Films with (010) faces that contain sulfur: electron affinity, band gap and surface energy

The electron affinity, band gap and surface energy given here for 16 films with (010) faces that contain sulfur come from PBE calculations in VASP.

```
crystal           crystal structure    film  electron affinity (eV)  band gap (eV)  surface energy (J/m²)
Zn3Be3Se2S4(010)                 Cm  16.8 Å                     3.3          2.732                  0.389
Li4SiGeS6(010)                   Cm  11.8 Å                     3.6          2.417                  0.224
Na2LaLuS4(010)                 C2/m  10.1 Å                     2.6          2.132                  0.744
GaCuSeS(010)                     Cc   3.9 Å                     3.7          1.974                  0.265
Zn2Cd3S5(010)                    Cm   8.1 Å                     4.1          1.888                  0.339
Ga2S3(010)                       Cc   9.8 Å                     4.4          1.819                  0.411
Na2S(010)                      Pnma  10.8 Å                     2.3          1.809                  0.419
BaS2(010)                      C2/c   9.6 Å                     2.7          1.738                  0.532
Cd3TeSeS(010)                    Cm   6.6 Å                     4.1          1.533                  0.270
SnPb2SeS2(010)                   Cm   4.3 Å                     3.2          1.445                  0.142
Cs2Rb2Se3S3(010)                 Cm   8.0 Å                     3.1          1.260                  0.167
Ge2TeS(010)                      Cm   6.0 Å                     4.2          0.813                  0.282
Ge5Te3SeS(010)                   Cm   6.2 Å                     4.2          0.727                  0.298
CuSbS2(010)                    Pnma   9.6 Å                     4.3          0.722                  0.237
Cu2GeS3(010)                     Cc  17.0 Å                     4.7          0.336                  0.366
Pb6SeS5(010)                   C2/m  19.2 Å                     4.1          0.284                  0.368
```

No clear link between band gap and surface energy appears here. Of these crystals, Na2LaLuS4(010) has the highest surface energy, at 0.744 J/m², and SnPb2SeS2(010) the lowest surface energy, at 0.142 J/m².